For this table I ran UPET with PET-OMAD-S on 17 crystals of space group Fm-3m and took their Young's modulus, heat capacity at 300 K, entropy at 298 K and volume per atom from the output.

\begin{tabular}{lrrrr}
\hline
crystal & Young's modulus (GPa) & isobaric heat capacity at 300 K (J/(K·mol of atoms)) & entropy at 298 K (J/(K·mol of atoms)) & volume per atom (Å³) \\
\hline
TaNb3 & 59.81 & 24.4 & 39.0 & 17.585 \\
Ta3Mo & 98.10 & 24.4 & 38.5 & 16.936 \\
Nb3V & 50.96 & 24.2 & 35.9 & 16.448 \\
Cu6AuPt & 154.24 & 24.6 & 35.2 & 12.524 \\
Cs2NaInF6 & 51.42 & 23.8 & 34.3 & 17.507 \\
TaNbIr6 & 491.10 & 24.1 & 34.1 & 14.635 \\
Nb3Mo & 102.65 & 24.0 & 33.7 & 16.871 \\
NbVIr6 & 500.71 & 24.2 & 33.4 & 14.142 \\
CrW3 & 282.40 & 23.7 & 31.6 & 14.704 \\
Rb2NaRhF6 & 58.12 & 23.0 & 31.2 & 15.278 \\
TiTaRh6 & 359.40 & 23.9 & 31.1 & 13.944 \\
V3Mo & 71.97 & 23.4 & 28.8 & 13.470 \\
K2MgZnF6 & 101.27 & 22.6 & 27.7 & 13.022 \\
VMo3 & 222.29 & 23.1 & 27.0 & 14.703 \\
Sc6InSnC2 & 201.15 & 21.8 & 25.5 & 18.111 \\
Ba2ZnWO6 & 153.01 & 21.0 & 25.1 & 13.272 \\
VCr3 & 194.05 & 22.4 & 23.1 & 11.471 \\
\hline
\end{tabular}

I see a general trend: a higher heat capacity at 300 K usually comes with a higher entropy at 298 K. Compare NbVIr6 with Cs2NaInF6. The heat capacity at 300 K of NbVIr6 is 24.2 J/(K·mol of atoms), that of Cs2NaInF6 23.8 J/(K·mol of atoms), but the entropy at 298 K of NbVIr6, 33.4 J/(K·mol of atoms), is lower than that of Cs2NaInF6, 34.3 J/(K·mol of atoms). TiTaRh6 and CrW3 likewise do not fit. Although the heat capacity at 300 K of TiTaRh6 is higher (23.9 J/(K·mol of atoms) versus 23.7 J/(K·mol of atoms)), TiTaRh6 has an entropy at 298 K of 31.1 J/(K·mol of atoms), which is lower than the 31.6 J/(K·mol of atoms) I got for CrW3. For the 4 crystals that contain tantalum I get a mean entropy at 298 K of 35.7 J/(K·mol of atoms), against 30.2 J/(K·mol of atoms) for all the others.